For 12 films with (101) faces we collect here the mean nearest-neighbour distance and work function, obtained from calculations with PBE in VASP.

\begin{tabular}{lrrrr}
\hline
crystal & crystal structure & film & mean nearest-neighbour distance (Å) & work function (eV) \\
\hline
CoSn2(101) & I4/mcm & 8.3 Å & 2.6158 & 4.3 \\
Ni2B(101) & I4/mcm & 6.5 Å & 2.0230 & 4.8 \\
Al10Cu3Ir2(101) & – & 10 Å, Ir at the surface & 2.4873 & 4.5 \\
Ta2Co(101) & I4/mcm & 7.7 Å & 2.4897 & 4.3 \\
In2Ag(101) & – & 9 Å, In at the surface & 2.9082 & 4.0 \\
Mg2Zn(101) & I4/mmm & 15.5 Å & 2.8538 & 3.6 \\
LaCo2Ge2(101) & I4/mmm & 11.4 Å & 2.4378 & 4.4 \\
TiMo5(101) & P4/mmm & 12.0 Å & 2.6457 & 3.8 \\
In2Ni(101) & I4/mcm & 8.4 Å & 2.6431 & 4.2 \\
Na2Au(101) & I4/mcm & 11.2 Å & 2.9547 & 2.8 \\
ZnIr2B2(101) & I4/mmm & 8.7 Å & 2.1982 & 4.5 \\
Zr2Zn(101) & I4/mmm & 6.3 Å & 2.9578 & 3.5 \\
\hline
\end{tabular}

As a rule, crystals with a larger work function tend to have a smaller mean nearest-neighbour distance, though the tendency is not strict. Compare Al10Cu3Ir2(101) with LaCo2Ge2(101). Although Al10Cu3Ir2(101) has the larger work function (4.5 eV versus 4.4 eV), its mean nearest-neighbour distance of 2.4873 Å is larger than that of LaCo2Ge2(101), which is 2.4378 Å. The mean nearest-neighbour distance spans a range from 2.0230 Å for Ni2B(101) to 2.9578 Å for Zr2Zn(101).